Overview of band gaps in crystals of 5 elements

This table collects calculated band gaps for 7 crystals of 5 elements. The calculations used HSE06@PBE and were carried out in GPAW. Before the present calculations, each structure was relaxed with PBE. Unlike the other columns, the mean atomic mass follows from the formula alone.

```
crystal               band gap (eV)  mean atomic mass (u)
MgZn3Sn2Se3S3 (P31m)           1.26                 65.91
RbHf2AlS4O2 (Cmmm)             1.53                 62.97
MgZnCd2Te3Se (Pmm2)            1.58                 97.03
K3Nb2Ag6PS12 (I222)            2.19                 56.92
Li4Cd2SiGeO8 (C2)              4.16                 30.08
Ba2SrZr2SnO9 (P3m1)            5.79                 53.83
SrLi8MgB4O12 (P2/m)            6.27                 15.49
```

The largest and smallest values of band gap are found for SrLi8MgB4O12 (6.27 eV) and MgZn3Sn2Se3S3 (1.26 eV) respectively. The mean atomic mass mostly decreases as the band gap increases, with some exceptions. Compare MgZnCd2Te3Se and MgZn3Sn2Se3S3: the band gap is 1.58 eV for MgZnCd2Te3Se and 1.26 eV for MgZn3Sn2Se3S3, so MgZnCd2Te3Se has the larger band gap. Its mean atomic mass is nevertheless higher, at 97.03 u against 65.91 u. Splitting the table, the 3 crystals that contain sulfur give a mean band gap of 1.66 eV and the others a mean of 4.45 eV.